**Results for point defects in crystals that contain nickel (maximum atomic spin moment and density of states near the Fermi level)**

What follows are calculated maximum atomic spin moment and density of states near the Fermi level for 7 point defects in crystals that contain nickel. I did the calculations in VASP 6.6.1 at the SCAN level. The crystal structures I started from were relaxed with PBEsol.

| crystal | crystal structure | defect | max. spin moment of an atom (μB) | DOS within 0.4 eV of the Fermi level (states/eV per atom) |
|---|---|---|---|---|
| MnNi2Si | Heusler | Si-on-Ni antisite, cell of 32 atoms | 3.6 | 0.5 |
| FeNi3 | Cu3Au type | 25% Zn | 3.1 | 0.5 |
| Fe3Co2Ni3 | P-4m2 | 16.7% Zn | 2.9 | 0.6 |
| CoNiCu | I4mm | Ni-on-Co antisite, cell of 27 atoms | 2.0 | 0.8 |
| NiPd | WC type | Pd vacancy, cell of 35 atoms | 1.1 | 0.7 |
| Ti2Ni | antifluorite | Ag-doped, cell of 24 atoms | 0.6 | 1.2 |
| LaNi5 | P6/mmm | 25% K | 0.5 | 0.8 |

The Si-on-Ni antisite in MnNi2Si comes out on top in maximum atomic spin moment at 3.6 μB, while LaNi5 with 25% K sits at the bottom with 0.5 μB. I see a general trend: a higher density of states near the Fermi level usually comes with a smaller maximum atomic spin moment. Compare the Ni-on-Co antisite in CoNiCu with the Pd vacancy in NiPd. The density of states near the Fermi level of the Ni-on-Co antisite in CoNiCu is 0.8 states/eV per atom, that of the Pd vacancy in NiPd 0.7 states/eV per atom, but the maximum atomic spin moment of the Ni-on-Co antisite in CoNiCu, 2.0 μB, is larger than that of the Pd vacancy in NiPd, 1.1 μB.